**Table of band gap, energy above the bulk and layer spacing for sheets that contain antimony**

What follows are calculated band gap, energy above the bulk and layer spacing for 6 sheets that contain antimony. I did the calculations in VASP at the PBE+D3(BJ) level.

| crystal | form | band gap (eV) | energy above the bulk (J/m²) | layer spacing (Å) |
|---|---|---|---|---|
| TiSbTe2Se2 | 2 layers | 0.00 | 0.5 | 6.15 |
| CuSbPCl | 3 layers | 0.00 | 0.9 | 6.99 |
| SbAsP2 | 3 layers | 0.00 | 0.7 | 5.49 |
| Sb4SeS5 | 2 layers | 0.37 | 0.4 | 9.17 |
| InSb | 3 layers | 0.00 | 0.9 | 4.86 |
| Ga2BiSbTe6 | 2 layers | 0.27 | 0.4 | 10.90 |

The spread in layer spacing is set by Ga2BiSbTe6, at 10.90 Å, and InSb, at 4.86 Å. There is a loose tendency for crystals with a larger layer spacing to have a larger band gap too. Compare Ga2BiSbTe6 with Sb4SeS5. The layer spacing of Ga2BiSbTe6 is 10.90 Å, that of Sb4SeS5 9.17 Å, but the band gap of Ga2BiSbTe6, 0.27 eV, is smaller than that of Sb4SeS5, 0.37 eV.